## Volume per atom and maximum atomic spin moment of crystals of three elements

For 10 crystals of three elements we calculated the volume per atom and maximum atomic spin moment with PBEsol, using VASP. The results are collected in the table below.

| crystal | volume per atom (Å³) | max. spin moment of an atom (μB) |
|---|---|---|
| Mn4SeS3 (P3m1) | 22.1 | 4.3 |
| TaVCo6 (Cmmm) | 11.2 | 0.9 |
| EuTiO3 (I4/mcm) | 11.6 | 6.5 |
| Eu3In4Pd4 (I-43m) | 24.0 | 6.6 |
| Hf3Cr2N5 (R-3m) | 10.1 | 1.9 |
| ZrMnF6 (Fm-3m) | 17.3 | 4.6 |
| AlFe3B (Pm-3m) | 10.8 | 1.4 |
| CdCo4O5 (Cm) | 11.5 | 2.2 |
| SrRuO3 (Pnma) | 11.9 | 1.3 |
| MnNi2Sb (P4/mmm) | 13.8 | 3.4 |

Eu3In4Pd4 shows the largest volume per atom (24.0 Å³) and Hf3Cr2N5 the smallest (10.1 Å³). Crystals with a larger maximum atomic spin moment generally have a larger volume per atom as well. This tendency is not without exceptions. EuTiO3 has a larger maximum atomic spin moment than Mn4SeS3 (6.5 μB against 4.3 μB), yet its volume per atom is smaller (11.6 Å³ against 22.1 Å³).